Band gaps of crystals that contain fluorine

For 11 crystals that contain fluorine, the table gives the band gaps as G0W0@PBE calculations in VASP yield them. All calculations start from structures that PBEsol had already relaxed. Unlike the other columns, the mean atomic mass needs no calculation, since the formula fixes it.

| crystal | band gap (eV) | mean atomic mass (u) |
|---|---|---|
| LiF (rock salt) | 13.6 | 13 |
| LiAlF4 (Cmmm) | 12.1 | 18 |
| KAlF4 (P4/mbm) | 11.5 | 24 |
| CaClF (P4/nmm) | 9.0 | 32 |
| KZnF3 (cubic perovskite) | 7.6 | 32 |
| SrCaF4 (R-3m) | 10.3 | 34 |
| CaCdF4 (Cmmm) | 7.8 | 38 |
| CdF2 (rutile) | 5.6 | 50 |
| CaIF (P4/nmm) | 6.5 | 62 |
| CsTlSnF6 (P3m1) | 8.2 | 63 |
| Cs4IClF2 (P4/m) | 5.5 | 91 |

Of all entries, LiF shows the largest band gap (13.6 eV), while Cs4IClF2 shows the smallest (5.5 eV). A larger band gap usually goes with a lower mean atomic mass, although the trend is not strict. Compare CsTlSnF6 with KZnF3: the band gap of CsTlSnF6, 8.2 eV, exceeds that of KZnF3, 7.6 eV, yet the mean atomic mass of CsTlSnF6, 63 u, is higher than the 32 u of KZnF3.